For 15 crystals of space group P2/m, the formation energy, bulk modulus, shear modulus and volume per atom were calculated in SevenNet 0.13.0 at the SevenNet-0 level and are listed below. These results say nothing about whether each crystal can be made. Several of the candidates exist only on paper.

| crystal | formation energy (eV/atom) | bulk modulus (GPa) | shear modulus (GPa) | volume per atom (Å³) |
|---|---|---|---|---|
| Mg3HgO4 | −1.9894 | 146 | 45.8 | 11.13 |
| ZrHfNb2N4 | −1.3596 | 257 | 65.7 | 11.48 |
| Sc2AlGaN4 | −1.2645 | 229 | 122.6 | 10.41 |
| ScAl2InN4 | −0.9500 | 207 | 107.3 | 10.33 |
| TaNb3S8 | −0.8350 | 45 | 22.5 | 20.88 |
| HfMo3N4 | −0.7182 | 329 | 127.1 | 10.45 |
| NaLaCd4P4 | −0.5148 | 54 | 22.6 | 23.30 |
| WMo7N8 | −0.4468 | 338 | 136.1 | 10.22 |
| Sn4Pb2Te3Se3 | −0.4207 | 38 | 17.9 | 31.06 |
| Al2WMo3 | −0.0754 | 197 | 19.6 | 15.76 |
| MgCdB4C4 | −0.0422 | 149 | 49.2 | 10.34 |
| Al5CoCu3 | −0.0342 | 86 | 27.1 | 15.46 |
| FeNiPtIr | −0.0293 | 252 | 56.0 | 13.25 |
| TiTa7 | −0.0011 | 182 | 10.1 | 18.16 |
| Co3PdIr | 0.1090 | 195 | 67.0 | 12.65 |

Of all entries, WMo7N8 has the highest shear modulus at 136.1 GPa, while TiTa7 has the lowest at 10.1 GPa. Crystals with a higher shear modulus mostly have a smaller volume per atom, though not in every case.

Compare Co3PdIr with MgCdB4C4. The shear modulus of Co3PdIr is higher (67.0 GPa against 49.2 GPa), yet its volume per atom (12.65 Å³) is larger than that of MgCdB4C4 (10.34 Å³). Mean shear modulus: 111.8 GPa for the 5 crystals that contain nitrogen, 33.8 GPa for all others.